# Computed Debye temperature, Poisson's ratio and minimum optical phonon frequency for crystals of space group Pm

I computed the Debye temperature, Poisson's ratio and minimum optical phonon frequency for 10 crystals of space group Pm with SevenNet-l3i5, using SevenNet, and collect the results in the following table.

\begin{tabular}{lrrr}
\hline
crystal & elastic Debye temperature (K) & Poisson's ratio & min. optical phonon at Γ (cm⁻¹) \\
\hline
Zr2Hf4C3N3 & 507.0 & 0.26 & 94.08 \\
Si5Sn3 & 296.8 & 0.28 & 62.16 \\
NdCoNi2B4 & 489.7 & 0.31 & 111.82 \\
Sc2AlIn3N6 & 510.8 & 0.31 & 95.20 \\
Ti4W3MoSi8 & 407.4 & 0.34 & 80.62 \\
Zn2Pb2Se3S & 160.8 & 0.36 & 31.51 \\
CoNi2PtSi4 & 362.7 & 0.36 & 94.84 \\
CoNiPt2Si4 & 319.9 & 0.37 & 69.05 \\
CoNi2RuB4 & 490.0 & 0.38 & 116.28 \\
CoAg4PdSn2 & 180.6 & 0.41 & 49.76 \\
\hline
\end{tabular}

Crystals with a higher minimum optical phonon frequency mostly have a higher Debye temperature as well. The tendency does not hold for NdCoNi2B4 and Zr2Hf4C3N3: although the minimum optical phonon frequency of NdCoNi2B4 (111.82 cm⁻¹) is higher than that of Zr2Hf4C3N3 (94.08 cm⁻¹), the Debye temperature of NdCoNi2B4 (489.7 K) is lower than that of Zr2Hf4C3N3 (507.0 K).